Calculations with PET-OMat-S in UPET 0.3.1 have now been completed for 8 point defects in crystals that contain oxygen, and the table presents the resulting distance to the site's neighbours and change in volume per atom.

| crystal | crystal structure | defect | mean distance to neighbours (Å) | change in volume (%) |
|---|---|---|---|---|
| HfSn3O8 | Pmmm | P-doped, cell of 24 atoms | 2.424 | 5.587 |
| LiNbO3 | R-3 | Hg-doped, cell of 40 atoms | 2.366 | 2.713 |
| BiVO4 | I4_1/a | W-doped, cell of 24 atoms | 1.877 | 1.573 |
| Ta2O5 | Cmmm | 5% N | 2.032 | 0.334 |
| ZnSnO3 | R3c | Sb-doped, cell of 40 atoms | 2.044 | 0.126 |
| Ti2O | CdI2 type | 5.56% N | 2.104 | 0.047 |
| NbCrO4 | I-4m2 | 12.5% N | 1.973 | −0.421 |
| LaYAl2O6 | R32 | Si-doped, cell of 40 atoms | 1.814 | −0.920 |

The largest distance to the site's neighbours in the table belongs to P-doped HfSn3O8 (2.424 Å), the smallest to Si-doped LaYAl2O6 (1.814 Å). Where the distance to the site's neighbours is larger, the change in volume per atom is usually larger too. The comparison of Ti2O with 5.56% N with W-doped BiVO4 runs against this tendency. Although the distance to the site's neighbours of Ti2O with 5.56% N is larger, at 2.104 Å compared with 1.877 Å, its change in volume per atom of 0.047 % is smaller than the 1.573 % of W-doped BiVO4.